For 12 sheets that contain arsenic, the layer spacing, mean nearest-neighbour distance and energy above the bulk given here come from rev-vdW-DF2 calculations run in VASP.

\begin{tabular}{lrrrr}
\hline
crystal & form & layer spacing (Å) & mean nearest-neighbour distance (Å) & energy above the bulk (J/m²) \\
\hline
Sn2AsBr & 2 layers & 11.505 & 2.781 & 0.3 \\
TiAsI & 2 layers & 6.293 & 2.634 & 0.4 \\
As4Te3S3 & 2 layers & 9.578 & 2.557 & 0.5 \\
SiPbSbAs & 2 layers & 9.152 & 2.533 & 0.2 \\
VGe2As & 2 layers & 6.683 & 2.501 & 0.7 \\
Fe2AsI & 4 layers & 6.141 & 2.480 & 0.6 \\
CrAsBr & 4 layers & 5.731 & 2.480 & 0.4 \\
CoNiAsI & 2 layers & 6.570 & 2.334 & 0.4 \\
BAs & 4 layers & 3.687 & 1.956 & 0.3 \\
Tl3As5O9 & 2 layers & 5.685 & 1.939 & 1.3 \\
AsN & 2 layers & 5.087 & 1.910 & 0.4 \\
B2AsN & 2 layers & 4.476 & 1.597 & 0.3 \\
\hline
\end{tabular}

The mean nearest-neighbour distance of Sn2AsBr, 2.781 Å, is the largest mean nearest-neighbour distance listed, while that of B2AsN, 1.597 Å, is the smallest mean nearest-neighbour distance. Where the layer spacing is larger, the mean nearest-neighbour distance is mostly larger too.

SiPbSbAs and TiAsI go against this tendency: SiPbSbAs has the larger layer spacing (9.152 Å against 6.293 Å), yet its mean nearest-neighbour distance is smaller (2.533 Å against 2.634 Å). CrAsBr and Tl3As5O9 nearly match in layer spacing, at 5.731 Å and 5.685 Å, while their mean nearest-neighbour distances of 2.480 Å and 1.939 Å are well apart.